Volume per atom and density of crystals that contain rhodium

We calculated volume per atom and density for 14 crystals that contain rhodium. All values come from r2SCAN calculations carried out in VASP.

| crystal | structure | volume per atom (Å³) | density (g/cm³) |
|---|---|---|---|
| PtRhW6 | P4/mmm | 15.5 | 18.712 |
| LaRh3B | Pm-3m | 15.5 | 9.850 |
| V3Rh12Sb | Im-3m | 13.9 | 11.270 |
| La3Rh2 | R-3 | 26.5 | 7.810 |
| TaNb3Rh12 | Im-3m | 14.5 | 12.145 |
| Ti5Al6Rh | P4/mmm | 15.7 | 4.453 |
| NbV3Rh12 | Im-3m | 13.8 | 11.173 |
| Ti4Al7Rh | Pmmm | 15.5 | 4.328 |
| CoRh2O4 | spinel | 11.0 | 7.097 |
| PdRh5 | P-3m1 | 14.0 | 12.311 |
| NdRh3C | Pm-3m | 14.9 | 10.378 |
| Al3NiRhIr | P4mm | 12.8 | 9.395 |
| Al3NiCuRh | Cmcm | 12.9 | 6.543 |
| RhSi | Pnma | 13.7 | 7.950 |

The volume per atom ranges from 11.0 Å³ for CoRh2O4 to 26.5 Å³ for La3Rh2. Within this set, there is no evident tendency linking density with volume per atom. The density of a crystal follows from two quantities: the mean atomic mass and the volume per atom. Dividing the first, in u, by the second, in Å³, and multiplying by 1.6605 yields the density in g/cm³. Although the density of La3Rh2 (7.810 g/cm³) is close to that of RhSi (7.950 g/cm³), the two differ noticeably in volume per atom, with 26.5 Å³ against 13.7 Å³.